Calculations with PBEsol in the unnamed plane-wave code provided the formation energy, phonon-limited resistivity at 300 K, electron–phonon coupling constant and Debye temperature for the 8 crystals that contain silicon in the following table.

| crystal | formation energy (eV/atom) | resistivity from phonons at 300 K (μΩ cm) | electron–phonon coupling λ | elastic Debye temperature (K) |
|---|---|---|---|---|
| Mo2SiP (P-6m2) | −0.58 | 16.89 | 0.3 | 578 |
| Ti2WSi2 (P4/mbm) | −0.74 | 31.16 | 0.2 | 547 |
| NbV2Si6 (C222) | −0.59 | 42.36 | 0.3 | 754 |
| HfNbSi2 (R-3m) | −0.44 | 50.37 | 0.8 | 350 |
| Zr2AlSi2 (Immm) | −0.82 | 21.87 | 0.3 | 519 |
| TiVSi4 (F222) | −0.62 | 14.16 | 0.2 | 761 |
| HfMo2SiC4 (P3m1) | 0.20 | 175.51 | 0.9 | 382 |
| PdPtSiGe (Pmn2_1) | −0.60 | 21.78 | 0.4 | 324 |

Where the Debye temperature is higher, the electron–phonon coupling constant is in most cases smaller. For NbV2Si6 and Ti2WSi2, the tendency is reversed. Although NbV2Si6 has the higher Debye temperature (754 K against 547 K), its electron–phonon coupling constant of 0.3 is larger than that of Ti2WSi2, 0.2. Likewise, the pair of HfMo2SiC4 and PdPtSiGe does not follow the pattern, since HfMo2SiC4 has the higher Debye temperature (382 K against 324 K) while its electron–phonon coupling constant (0.9) is larger than that of PdPtSiGe (0.4). Among these crystals, the highest Debye temperature belongs to TiVSi4, at 761 K, and the lowest to PdPtSiGe, at 324 K.